We calculated the band gap and volume per atom of 10 crystals that contain oxygen with PBE, using Quantum ESPRESSO, and list them in the following table. The calculations say nothing about whether every one of these crystals can be made. Some are purely hypothetical.

```
crystal        structure  band gap (eV)  volume per atom (Å³)
LuSc3O6               R3           4.39                12.196
BaSr2Hf4PbO12     I4/mmm           3.45                14.482
HfGeN2O               Cc           3.31                17.592
Hf2TiSnO8             P2           3.09                13.672
Mg3ZnO4            P-43m           2.67                12.242
Sr2HfPbO6          Fm-3m           2.35                14.897
HfGeO4            I4_1md           1.81                11.346
Ti3GeO8             Cmmm           1.50                10.457
Zn2SnO4             Imma           0.87                12.104
Hf2TiNbO8          P-42m           0.00                10.857
```

- The largest band gap in the table belongs to LuSc3O6 (4.39 eV), the smallest band gap to Hf2TiNbO8 (0.00 eV).
- Across the table, a larger band gap and a larger volume per atom generally occur together.
- Compared with Sr2HfPbO6, LuSc3O6 has a larger band gap (4.39 eV versus 2.35 eV) and yet a smaller volume per atom (12.196 Å³ versus 14.897 Å³).
- A mean band gap of 1.53 eV holds for the 3 crystals that contain titanium, compared with 2.69 eV for the remaining ones.